Data on crystals that contain niobium: volume per atom and formation energy

Each of the 12 crystals that contain niobium below appears with its volume per atom and formation energy, computed with r2SCAN in VASP.

| crystal | volume per atom (Å³) | formation energy (eV/atom) |
|---|---|---|
| Ta4NbCr3C4 (Pm) | 12.36 | −0.3261 |
| TiNb2CN2 (Pm) | 11.37 | −1.0533 |
| NbAg (Pmma) | 17.36 | 0.2935 |
| Ti2NbCo8Cu (Pmm2) | 11.73 | −0.0151 |
| TiNb4N5 (C2/m) | 10.53 | −1.3455 |
| Li7NbAs4 (C2/c) | 18.58 | −0.8458 |
| Nb2Cu3Ag (P3m1) | 14.94 | 0.2374 |
| Sr2NbSnO6 (P4/mmm) | 13.40 | −2.7777 |
| Ta2NbVN4 (Amm2) | 10.32 | −1.3361 |
| Ta3NbV2N3 (P1) | 12.46 | −1.0205 |
| Sr4Nb2O9 (P-3m1) | 15.38 | −3.1710 |
| ZrNb2Pb3O9 (P4/mmm) | 13.72 | −2.3792 |

No clear connection between formation energy and volume per atom appears in these data. The 4 crystals that contain nitrogen have a mean volume per atom of 11.17 Å³, while the others average 14.68 Å³.

A calculated result does not mean that a crystal can be made. Some entries here exist only on paper.